For 13 crystals of four elements, the density and volume per atom were calculated with PBEsol, using GPAW, and the results are collected in the table. Unlike the other columns, the mean atomic mass needs no calculation. It is fixed by the chemical formula.

| crystal | structure | density (g/cm³) | volume per atom (Å³) | mean atomic mass (u) |
|---|---|---|---|---|
| ZnCrFeHg | P4mm | 10.57 | 14.680 | 93.45 |
| ZrHf2SnO8 | Pmm2 | 8.66 | 11.101 | 57.91 |
| HfVSiC | R3m | 8.37 | 13.365 | 67.38 |
| ZnCrFeNi | P4mm | 7.92 | 12.163 | 57.98 |
| Zn3Hg3Se5S | P3m1 | 6.77 | 25.023 | 102.07 |
| InBSbN | P3m1 | 6.38 | 16.995 | 65.35 |
| Cd2HgSe2S | Imm2 | 6.27 | 27.173 | 102.57 |
| Ga2Ag2TeSe3 | C2 | 5.81 | 25.732 | 89.96 |
| AlGaCu2Te4 | Pc | 5.68 | 26.837 | 91.77 |
| KHfPBr2 | P-6m2 | 4.47 | 30.351 | 81.67 |
| RbYCdN2 | Ima2 | 4.39 | 23.794 | 62.96 |
| GeCN2O | Cc | 4.39 | 9.730 | 25.73 |
| SrLiAl3P4 | P-43m | 2.47 | 22.332 | 33.27 |

Crystals with a larger volume per atom tend to have a higher mean atomic mass as well. The tendency does not hold for KHfPBr2 compared with Zn3Hg3Se5S. With 30.351 Å³ its volume per atom is larger than the 25.023 Å³ of Zn3Hg3Se5S, while its mean atomic mass of 81.67 u is lower than 102.07 u. The largest volume per atom in this set belongs to KHfPBr2 (30.351 Å³) and the smallest to GeCN2O (9.730 Å³).